Crystals that contain germanium: calculated elastic constant C11, mean nearest-neighbour distance and elastic constant C13

Here we look at 13 crystals that contain germanium. Their elastic constant C11, mean nearest-neighbour distance and elastic constant C13, as listed below, are results of calculations with rev-vdW-DF2, performed in VASP 6.6.1.

```
crystal            C11 (GPa)  mean nearest-neighbour distance (Å)  C13 (GPa)
La2GeI2 (R-3m)         57.89                                 3.16         12
La2GeBr2 (R-3m)        66.10                                 3.07         13
La2GeCl2 (R-3m)        77.56                                 2.97         14
HgGeSe (P3m1)          36.60                                 2.78         17
InGeTe3 (P-31m)        67.86                                 2.66         12
GePbBr6 (P312)         16.71                                 2.59          2
GeSe2 (CdI2 type)     101.80                                 2.59         21
GeSe (P6_3mc)          96.99                                 2.58         11
GeS2 (P4_2/nmc)       139.79                                 2.26         14
GePbO2 (P4/nmm)        82.72                                 2.18         13
GeSnO2 (P4/nmm)        95.83                                 2.16         15
GeSnO2 (P4mm)         101.44                                 2.14         12
GePbC2 (P-6m2)        271.95                                 2.04         10
```

The elastic constant C13 ranges from 2 GPa for GePbBr6 to 21 GPa for GeSe2. Knowing the mean nearest-neighbour distance of a crystal in this table does not allow a reliable guess at its elastic constant C13. It is useful to divide the table into two groups. For the 3 crystals that contain lead, the mean elastic constant C13 is 8 GPa. For the other crystals it is 14 GPa. For GeSe2 the mean nearest-neighbour distance is 2.59 Å and for GeSe it is 2.58 Å, almost the same value. The elastic constant C13, on the other hand, is 21 GPa for GeSe2 and 11 GPa for GeSe. The series La2GeCl2 14 GPa, La2GeBr2 13 GPa, La2GeI2 12 GPa is instructive. Only one element changes, moving down a group of the periodic table, and the elastic constant C13 falls at every step.